# Mean nearest-neighbour distance and minimum direct gap of crystals that contain sulfur

The mean nearest-neighbour distance and minimum direct gap given below for 8 crystals that contain sulfur were obtained from r2SCAN+D3(BJ)-ATM calculations performed with the unnamed code. We note that the mean atomic mass follows from the composition and was not computed.

```
crystal           mean nearest-neighbour distance (Å)  mean atomic mass (u)  minimum direct gap (eV)
ZnIn2S4 (P6_3mc)                                 2.44                    60                     0.54
Al2SeS2 (P-3m1)                                  2.26                    39                     1.08
PtS2 (CdI2 type)                                 2.39                    86                     1.13
Cu2S (P4_32_12)                                  2.27                    53                     1.17
H2C7S6 (P-1)                                     1.44                    19                     1.23
W2SeS3 (C2/m)                                    2.42                    90                     1.72
WSeS (P6_3mc)                                    2.45                    98                     1.76
ZnS (P6_3mc)                                     2.32                    49                     2.77
```

ZnS shows the largest minimum direct gap of all entries, 2.77 eV. At the other end of the range lies ZnIn2S4, with 0.54 eV. We find no consistent trend linking the mean atomic mass to the minimum direct gap among the entries listed.